Films with (001) faces that contain nickel: calculated work function, mean nearest-neighbour distance and density of states near the Fermi level

In the table below are the work function, mean nearest-neighbour distance and density of states near the Fermi level of 13 films with (001) faces that contain nickel. These values were not taken from elsewhere but calculated by us with PBEsol in VASP.

```
crystal	crystal structure	film	work function (eV)	mean nearest-neighbour distance (Å)	DOS within 0.2 eV of the Fermi level (states/eV per atom)
Ni3Bi4(001)	C2/m	10.9 Å	4.1	2.6004	0.622
In2Ni3Sb2(001)	C2/m	5.0 Å	4.3	2.5395	0.633
Co4Ni2Pd3(001)	–	12 Å, Ni at the surface	4.6	2.4837	1.401
Ni2Pd(001)	C2/c	4.2 Å	5.2	2.4575	1.899
Mg4Ni3(001)	C2/m	10.7 Å	3.4	2.4570	0.696
Fe2Ni3(001)	–	9 Å, Fe at the surface	4.8	2.4487	1.283
Co2Ni3(001)	Immm	12.2 Å	4.5	2.3895	1.246
Al4Ni3(001)	C2/m	9.1 Å	4.5	2.3750	0.550
CoNiSi2(001)	P2_1	8.8 Å	4.8	2.2905	0.492
Ni2SiGe(001)	P2_1/m	11.3 Å	4.5	2.2879	0.429
Fe3NiSi4(001)	–	9 Å, Ni at the surface	4.7	2.2763	0.552
Mn3Ni2S5(001)	–	12 Å, Ni at the surface	5.2	2.2745	0.602
NiB(001)	Cmcm	10.4 Å	5.3	1.9293	0.285
```

- Among these crystals, Ni3Bi4(001) has the largest mean nearest-neighbour distance, at 2.6004 Å, while NiB(001) has the smallest, at 1.9293 Å.
- As the density of states near the Fermi level becomes higher, the mean nearest-neighbour distance generally becomes larger as well, though a few crystals may depart from this pattern.
- The comparison between Fe2Ni3(001) and Ni3Bi4(001) runs the other way. Although the density of states near the Fermi level of Fe2Ni3(001) is higher, at 1.283 states/eV per atom against 0.622 states/eV per atom, its mean nearest-neighbour distance is smaller, at 2.4487 Å against 2.6004 Å.
- Another pair that departs from the tendency is Mn3Ni2S5(001) and CoNiSi2(001). Although the density of states near the Fermi level of Mn3Ni2S5(001) is higher, at 0.602 states/eV per atom compared with 0.492 states/eV per atom, its mean nearest-neighbour distance is smaller, with 2.2745 Å against 2.2905 Å for CoNiSi2(001).